### Films with (110) faces that contain fluorine compared by ionisation energy, electron affinity and band gap

Below are 11 films with (110) faces that contain fluorine with their ionisation energy, electron affinity and band gap. The values come from PBE calculations in SIESTA.

| crystal | crystal structure | film | ionisation energy (eV) | electron affinity (eV) | band gap (eV) |
|---|---|---|---|---|---|
| K2AgF3(110) | – | 11 Å, Ag at the surface | 6.122 | 4.0 | 2.1 |
| Cs2TlFeF6(110) | Fm-3m | 6.6 Å | 5.258 | 3.6 | 1.7 |
| NaFeF3(110) | Cmcm | 12.1 Å | 3.699 | 3.5 | 0.2 |
| LiAlF4(110) | – | 9 Å, F at the surface | 9.538 | 3.0 | 6.5 |
| Li3Al3Cl2F10(110) | – | 9 Å, Cl at the surface | 7.969 | 2.7 | 5.2 |
| Li3Al3Br2F10(110) | – | 9 Å, Br at the surface | 7.130 | 2.6 | 4.5 |
| Li3Al3H2F10(110) | – | 9 Å, H at the surface | 7.704 | 2.1 | 5.6 |
| LaTaN2F2(110) | Cmc2_1 | 7.5 Å | 4.645 | 1.9 | 2.8 |
| Cs2ScInF6(110) | Fm-3m | 10.0 Å | 5.066 | 1.9 | 3.2 |
| K2NaF3(110) | – | 11 Å, Na at the surface | 5.944 | 1.3 | 4.7 |
| Cs2SiF6(110) | Fm-3m | 9.4 Å | 7.610 | 0.8 | 6.8 |

Where the ionisation energy is higher, the band gap is mostly larger too. K2AgF3(110) and Cs2ScInF6(110) go against this: K2AgF3(110) has the higher ionisation energy (6.122 eV against 5.066 eV), yet its band gap is smaller (2.1 eV against 3.2 eV).